For 13 crystals of three elements, the minimum direct gap and effective hole mass were calculated with rev-vdW-DF2, using CP2K 2026.2. The results are given in the table below. The crystal structures had been relaxed with PBE before these calculations. The mean atomic masses are obtained from the formulas, not from the calculations.

| crystal | structure | minimum direct gap (eV) | hole mass (mₑ) | mean atomic mass (u) |
|---|---|---|---|---|
| Sc2Si2O7 | C2/m | 4.5 | 3.260 | 23 |
| ZrSi5N8 | Pm | 2.6 | 1.165 | 25 |
| ScBN2 | P3m1 | 2.1 | 1.120 | 21 |
| YAl5N6 | C2/m | 1.9 | 0.503 | 26 |
| KPS3 | C2/m | 1.8 | 1.857 | 33 |
| AgPS3 | C2/m | 1.6 | 1.265 | 47 |
| HfGe3O8 | C2/m | 1.6 | 1.581 | 44 |
| InPS3 | Immm | 1.6 | 0.942 | 48 |
| SiSnC2 | I-42d | 1.4 | 0.424 | 43 |
| Ga5InN6 | R3 | 1.1 | 0.329 | 46 |
| Sc4InN5 | Immm | 0.8 | 0.461 | 36 |
| InBN2 | P3m1 | 0.8 | 0.342 | 38 |
| Ga4P3N | P-4m2 | 0.4 | 0.144 | 48 |

The effective hole mass broadly follows the minimum direct gap: where the minimum direct gap is larger, the effective hole mass is mostly larger too. An exception is found in ZrSi5N8 and KPS3: although the minimum direct gap of ZrSi5N8 is larger (2.6 eV against 1.8 eV), its effective hole mass is smaller than that of KPS3 (1.165 mₑ against 1.857 mₑ). The largest effective hole mass in the table belongs to Sc2Si2O7, at 3.260 mₑ, and the smallest to Ga4P3N, at 0.144 mₑ. Averaged over the 7 crystals that contain nitrogen, the effective hole mass is 0.581 mₑ. For the remaining crystals the mean is 1.555 mₑ.